Below are 12 crystals of space group Cm, each with its Young's modulus, mean nearest-neighbour distance and density as calculated with Stillinger-Weber in LAMMPS.

```
crystal	Young's modulus (GPa)	mean nearest-neighbour distance (Å)	density (g/cm³)
Hg7Te5Se2	41.4	2.715	8.15
ZnCd2Hg3Te3Se3	54.5	2.635	7.01
Cd3Hg2Te3S2	56.9	2.632	6.56
Zn4Hg4Se3S5	68.6	2.421	6.45
ZnCd3HgTe5	49.5	2.740	6.30
Cd3HgTe2SeS	59.1	2.629	6.27
Zn2Cd4Te3Se3	68.8	2.577	5.75
Zn3Cd3Te2Se3S	78.2	2.506	5.52
Cd4TeSeS2	78.3	2.580	5.41
ZnCd4Se3S2	88.0	2.501	5.33
Cd7HgS8	97.2	2.527	5.19
Zn5CdTe2S4	88.2	2.429	4.85
```

Hg7Te5Se2 has the highest density in the table, at 8.15 g/cm³, and Zn5CdTe2S4 the lowest, at 4.85 g/cm³. A higher density tends to go with a lower Young's modulus in this table. The tendency does not hold between Cd3Hg2Te3S2 and ZnCd3HgTe5: the density is 6.56 g/cm³ for Cd3Hg2Te3S2 and 6.30 g/cm³ for ZnCd3HgTe5, but the Young's modulus is 56.9 GPa for Cd3Hg2Te3S2 and 49.5 GPa for ZnCd3HgTe5, so Cd3Hg2Te3S2 has the higher Young's modulus. Averaged over the 7 crystals that contain mercury, the density is 6.56 g/cm³, compared with 5.37 g/cm³ for the rest.